For 18 crystals of space group P-6m2, the table gives the maximum atomic spin moment and formation energy that GPAW yields at the PBE level.

```
crystal,max. spin moment of an atom (μB),formation energy (eV/atom)
Ca4MnS5,4.3,-1.687
CsLuMn2O6,2.6,-1.649
MgVAsP,0.8,-0.437
MgMn6Al3As3,2.1,-0.176
MgMn6Al2GaAs3,2.1,-0.174
TiCo4Mo,1.1,-0.132
Ti3Mn3Sn2,1.9,-0.076
MnAl9CdMo,1.3,-0.043
Mn2PI,3.5,-0.007
MnZnAl9W,1.6,0.002
Ru8SiGe3,0.9,0.032
Mn2CoCuGeSn,3.0,0.039
Mn2CoCuSn2,3.2,0.083
In2CoNiCu2,0.7,0.103
MgVHg6,2.6,0.131
GaFe6Bi,2.4,0.151
CaMg4Mn,3.9,0.219
GaCo4Bi,1.3,0.296
```

Of all entries, Ca4MnS5 has the largest maximum atomic spin moment, at 4.3 μB, and In2CoNiCu2 has the smallest, at 0.7 μB. Sorting by the maximum atomic spin moment leaves the formation energy without any clear pattern. The mean maximum atomic spin moment reaches 2.7 μB among the 11 crystals that contain manganese and 1.4 μB among the rest.